### Crystals that contain molybdenum: volume per atom, Poisson's ratio, shear modulus and longitudinal speed of sound

Below are PET-OMat-S results for 11 crystals that contain molybdenum. The calculations were run in UPET 0.3.1 and give the volume per atom, Poisson's ratio, shear modulus and longitudinal speed of sound of each crystal.

| crystal | structure | volume per atom (Å³) | Poisson's ratio | shear modulus (GPa) | longitudinal speed of sound (km/s) |
|---|---|---|---|---|---|
| Ru5Mo3 | R32 | 14.756 | 0.407 | 52 | 5.471 |
| AgMo3 | Pm-3n | 16.024 | 0.407 | 42 | 5.084 |
| Nb3AlAgMo3 | Pmm2 | 16.836 | 0.359 | 52 | 5.253 |
| HfNbMo2C2 | P3m1 | 13.793 | 0.316 | 89 | 5.830 |
| Co9Mo | P-6m2 | 11.376 | 0.311 | 81 | 5.684 |
| WMoP2O10 | P4mm | 12.086 | 0.265 | 69 | 6.633 |
| MoSeO2 | P4/mmm | 18.293 | 0.252 | 72 | 6.790 |
| Hf2NbMo3N6 | P-62m | 10.829 | 0.251 | 187 | 7.311 |
| W2Mo2Si7Ge | P4mm | 13.835 | 0.195 | 154 | 7.011 |
| FeMoB8 | C2/m | 7.948 | 0.193 | 199 | 10.261 |
| Zr2TaMoB8 | Pmmm | 9.615 | 0.187 | 203 | 8.198 |

Longitudinal speed of sound and Poisson's ratio tend to move in opposite directions. Where the longitudinal speed of sound is higher, the Poisson's ratio is usually lower. Ru5Mo3 and Nb3AlAgMo3 run against this trend. Ru5Mo3 has the higher longitudinal speed of sound (5.471 km/s against 5.253 km/s). Yet its Poisson's ratio is higher, at 0.407 against 0.359.